In this table you will find 14 point defects in crystals that contain oxygen. I computed their gap between filled and empty levels and outward shift of the neighbours with PBEsol, running VASP.

```
crystal     crystal structure                                                                                      defect  gap between filled and empty levels (eV)  mean outward shift of neighbours (Å)
BaTi2PbO6                I4mm                                                  O vacancy (next to 1 Ti), cell of 29 atoms                                      0.00                                 0.360
ZrTi2Pb3O9                 Pm                                                  Pb vacancy (6-fold site), cell of 29 atoms                                      0.87                                 0.253
TeO2                 P4_32_12                                                                Te vacancy, cell of 23 atoms                                      1.01                                 0.318
MgZnO2                   R-3m                                                         Zn-on-Mg antisite, cell of 28 atoms                                      2.20                                 0.025
KBe2BO3F2                 R32                                                                 F vacancy, cell of 35 atoms                                      0.63                                 0.073
GaIn3Cu4O8              P-3m1                                                  Cu vacancy (site 2 of 2), cell of 47 atoms                                      0.00                                 0.088
Li2TiO3                  Immm                                                                Ti vacancy, cell of 29 atoms                                      0.00                                 0.182
TeSO6                     R-3                                                                 S vacancy, cell of 31 atoms                                      0.00                                 0.034
HfSn3O8                  Cmmm                                                  Sn vacancy (site 1 of 2), cell of 23 atoms                                      0.00                                 0.170
TiCoCuO4                 Imma                                                         Co-on-Ti antisite, cell of 28 atoms                                      0.00                                -0.052
GeSnO4                 Pmn2_1                                                                Ge vacancy, cell of 23 atoms                                      0.00                                 0.129
NaInO2                   R-3m                                                                 O vacancy, cell of 27 atoms                                      1.49                                 0.023
Li3ClO                  Pm-3m                                                                Cl vacancy, cell of 39 atoms                                      0.34                                -0.010
ZnBe3O4                 I-42m  Zn-on-Be antisite (site 2 of 2), +0.5% biaxial strain in the (001) plane, cell of 32 atoms                                      3.96                                 0.220
```

Knowing the outward shift of the neighbours of a crystal in this table tells us little about its gap between filled and empty levels.